Calculated values of mean nearest-neighbour distance, band gap and surface energy for 7 films with (110) faces that contain selenium are collected in the table. The calculations used LDA in GPAW.

| crystal | crystal structure | film | mean nearest-neighbour distance (Å) | band gap (eV) | surface energy (J/m²) |
|---|---|---|---|---|---|
| PbSe(110) | rock salt | 19.2 Å | 2.92 | 0.0 | 0.5 |
| SnPb2TeSe2(110) | I4/mmm | 9.2 Å | 2.95 | 0.2 | 0.4 |
| GaCuSe2(110) | I-42d | 5.9 Å | 2.34 | 0.5 | 0.5 |
| CdSe(110) | rock salt | 4.0 Å | 2.56 | 0.7 | 0.5 |
| K2Se3(110) | Cmc2_1 | 17.9 Å | 2.72 | 0.8 | 0.3 |
| ZnSe(110) | zinc blende | 9.8 Å | 2.37 | 1.8 | 0.5 |
| BeSe(110) | zinc blende | 7.2 Å | 2.15 | 2.4 | 0.7 |

On the whole, the crystals with a higher surface energy are those with a smaller mean nearest-neighbour distance, with some exceptions. PbSe(110) runs against this: its surface energy is higher than that of K2Se3(110) (0.5 J/m² against 0.3 J/m²), yet its mean nearest-neighbour distance, 2.92 Å, is larger than the 2.72 Å of K2Se3(110). Of the crystals in the table, SnPb2TeSe2(110) has the largest mean nearest-neighbour distance, 2.95 Å, and BeSe(110) the smallest mean nearest-neighbour distance, 2.15 Å.